## Density, mean nearest-neighbour distance and formation energy for a set of crystals that contain vanadium

For 9 crystals that contain vanadium, I calculated the density, mean nearest-neighbour distance and formation energy with PBE in SIESTA. The results are in the table below. The mean atomic mass follows from the formula alone and was not calculated.

```
crystal            density (g/cm³)  mean nearest-neighbour distance (Å)  mean atomic mass (u)  formation energy (eV/atom)
V2MnCoBi2 (R3m)                9.8                                2.495                 105.6                       0.329
V4InC3 (P6_3/mmc)              6.6                                2.158                  44.3                      -0.495
NbVC2 (R-3m)                   6.8                                2.150                  42.0                      -0.547
Ta3V2C5 (C2/m)                11.1                                2.147                  70.5                      -0.595
NbVO4 (Pc)                     5.1                                1.945                  34.6                      -2.569
V3WO8 (Pmmm)                   6.2                                1.943                  38.7                      -2.394
HfVO4 (P2_1/m)                 4.5                                1.859                  48.9                      -2.874
TaVO5 (Cmmm)                   4.2                                1.842                  44.6                      -2.414
V3Al3N8 (P-6)                  3.2                                1.793                  24.7                      -1.086
```

The highest density belongs to Ta3V2C5 (11.1 g/cm³), and the lowest density to V3Al3N8 (3.2 g/cm³). Crystals with a higher density tend, on the whole, to have a larger mean nearest-neighbour distance as well. For Ta3V2C5 and V4InC3 the tendency is reversed. The density is 11.1 g/cm³ for Ta3V2C5 and 6.6 g/cm³ for V4InC3, while the mean nearest-neighbour distance is 2.147 Å and 2.158 Å, so that the mean nearest-neighbour distance of Ta3V2C5 is smaller despite its higher density.